The 10 films that contain zinc in the table come with their ionisation energy and minimum direct gap. These are PBEsol results from VASP.

| crystal | crystal structure | film | ionisation energy (eV) | minimum direct gap (eV) |
|---|---|---|---|---|
| ZnF2(001) | – | 8 Å, Zn at the surface | 7.5 | 3.6 |
| Zn3W3S4O8(001) | – | 7 Å, S at the surface | 6.8 | 1.9 |
| Zn4Se3S(11-20) | R3m | 9.8 Å | 5.7 | 1.9 |
| MgZnO2(010) | Cm | 8.2 Å | 5.7 | 2.1 |
| ZnHgSe2(11-20) | R3m | 8.3 Å | 5.6 | 1.1 |
| Mg5Zn10Te9Se6(100) | – | 11 Å, Se at the surface | 5.4 | 1.6 |
| ZnCdTe2(11-20) | – | 9 Å, Te at the surface | 5.3 | 1.6 |
| Zn2Si2Sb2AsP(11-20) | – | 8 Å, P at the surface | 5.0 | 0.6 |
| Zn3W3Se4O8(001) | – | 7 Å, Se at the surface | 4.8 | 0.7 |
| ZnSnTeSe(11-20) | R3m | 8.1 Å | 4.7 | 1.4 |

A higher ionisation energy mostly goes with a larger minimum direct gap here. The tendency does not hold for ZnHgSe2(11-20) compared with ZnCdTe2(11-20). ZnHgSe2(11-20) has the higher ionisation energy, 5.6 eV against 5.3 eV. Its minimum direct gap of 1.1 eV is still smaller than the 1.6 eV of ZnCdTe2(11-20). Another exception is Zn2Si2Sb2AsP(11-20) compared with ZnSnTeSe(11-20). The higher ionisation energy belongs to Zn2Si2Sb2AsP(11-20), with 5.0 eV versus 4.7 eV for ZnSnTeSe(11-20). The minimum direct gap of Zn2Si2Sb2AsP(11-20) is still smaller, at 0.6 eV versus 1.4 eV for ZnSnTeSe(11-20). 5 crystals in the table contain selenium. Their mean ionisation energy is 5.2 eV, compared with 6.1 eV for the remaining ones.